# Results for crystals that contain strontium: band gaps

Calculations with PBE in CP2K gave the band gaps shown below for 9 crystals that contain strontium. Structures: relaxed in advance with PBEsol, not with the method used for these values. No calculation is needed for the mean atomic mass, which follows from the formula.

```
crystal	mean atomic mass (u)	band gap (eV)
Sr3ZrHf2O9 (P-3m1)	57.00	3.612
Sr2ZrTiS6 (P4/mmm)	50.67	0.000
SrPdPtAs2 (P4/nmm)	107.79	0.000
BaSrZrTiO6 (F-43m)	46.00	2.443
SrHfTiSnO6 (F-43m)	52.87	2.338
SrMnCO2 (Pmmm)	37.31	0.000
SrLi2TaNbO7 (P4/mmm)	40.61	1.589
Sr2HfNbO6 (P4/mmm)	54.26	0.000
SrCaTiPbO6 (I-4)	47.88	1.918
```

Sorting by band gap gives no clear ordering of the mean atomic mass.